Listed here are 11 point defects in crystals that contain selenium together with their distance to the site's neighbours and change in volume per atom, each obtained from a rev-vdW-DF2 calculation in CP2K.

```
crystal,crystal structure,defect,mean distance to neighbours (Å),change in volume (%)
Ge3SnTe3Se,Pm,"Ag-doped, cell of 32 atoms",3.07,-2.31
Pb5Se4S,Immm,12.5% P,2.98,-1.98
Pt3TeSe5,P3m1,5% P,2.44,-0.60
ZrHfTa2Se8,P2/m,6.25% As,2.63,-0.26
TaTeSe,P-6m2,"Nb-doped, cell of 24 atoms",2.82,0.01
Hf2Se3S,Pm,"Sb-doped, cell of 24 atoms",2.91,0.27
Mo4TeSe3S4,Pm,12.5% Nb,2.49,0.38
WMoSe3S,P3m1,25% Nb,2.59,0.65
ZrTeSe,P-6m2,12.5% As,2.65,0.73
In2TeSe,R3m,"Bi-doped, cell of 28 atoms",2.93,1.42
WMoTeSe3,P-3m1,25% In,2.91,2.33
```

No consistent pattern links the change in volume per atom to the distance to the site's neighbours among these crystals. The change in volume per atom ranges from -2.31 % for Ag-doped Ge3SnTe3Se to 2.33 % for WMoTeSe3 with 25% In.